## Outward shift of the neighbours, maximum shift of a host atom and defect formation energy for a set of cadmium vacancies

For 17 cadmium vacancies, outward shift of the neighbours, maximum shift of a host atom and defect formation energy were computed with UPET 0.3.1 at the PET-MAD-S 1.6 level and are collected below.

| crystal | crystal structure | defect | mean outward shift of neighbours (Å) | max. shift of a host atom (Å) | defect formation energy (eV) |
|---|---|---|---|---|---|
| Na2CdPb | F-43m | Cd vacancy, cell of 31 atoms | -0.201 | 0.36 | 0.546 |
| Cd3Os4Si3 | C2/m | Cd vacancy (next to 4 Cd and 8 Os), cell of 29 atoms | -0.163 | 1.08 | 0.561 |
| CdSnTe2 | R-3m | Cd vacancy, cell of 27 atoms | 0.052 | 0.14 | 0.739 |
| CdAg | CsCl type | Cd vacancy, cell of 31 atoms | -0.109 | 0.11 | 0.819 |
| Li4In2CdPd | R3m | Cd vacancy, cell of 31 atoms | -0.028 | 0.15 | 1.006 |
| CdSe2 | Pa-3 | Cd vacancy, cell of 23 atoms | -0.027 | 0.06 | 1.035 |
| Cd2NF | R-3m | Cd vacancy, cell of 27 atoms | 0.282 | 0.37 | 1.448 |
| CdPbSe2 | R-3m | Cd vacancy, cell of 27 atoms | 0.146 | 0.16 | 1.983 |
| Cd2SeS | P4/mmm | Cd vacancy (next to 2 S and 4 Se), cell of 31 atoms | 0.110 | 0.18 | 2.343 |
| Cd5HgTeSe5 | P3m1 | Cd vacancy (site 1 of 5), cell of 35 atoms | -0.326 | 0.33 | 2.458 |
| Cd2TeS | P3m1 | Cd vacancy (next to 3 S and 1 Te), cell of 35 atoms | -0.015 | 0.28 | 2.617 |
| CdHg3Se4 | P-42m | Cd vacancy, −0.5% biaxial strain in the (001) plane, cell of 31 atoms | -0.268 | 0.27 | 2.759 |
| Cd5Te3Se2 | Cm | Cd vacancy (site 1 of 5), cell of 29 atoms | -0.154 | 0.27 | 2.914 |
| Cd4TeSe2S | P3m1 | Cd vacancy (next to 3 Se and 1 Te), cell of 31 atoms | -0.220 | 0.27 | 2.929 |
| Zn2CdSeS2 | I-4m2 | Cd vacancy, cell of 29 atoms | -0.149 | 0.16 | 3.926 |
| Cd5HgS6 | P3m1 | Cd vacancy (site 3 of 5), cell of 35 atoms | -0.111 | 0.19 | 4.100 |
| ZnCd6S7 | Cm | Cd vacancy (site 4 of 6), cell of 27 atoms | -0.116 | 0.17 | 4.302 |

In this set, outward shift of the neighbours and defect formation energy appear unrelated. Only neutral defects are treated, and each energy refers to exchange of atoms with the pure elements.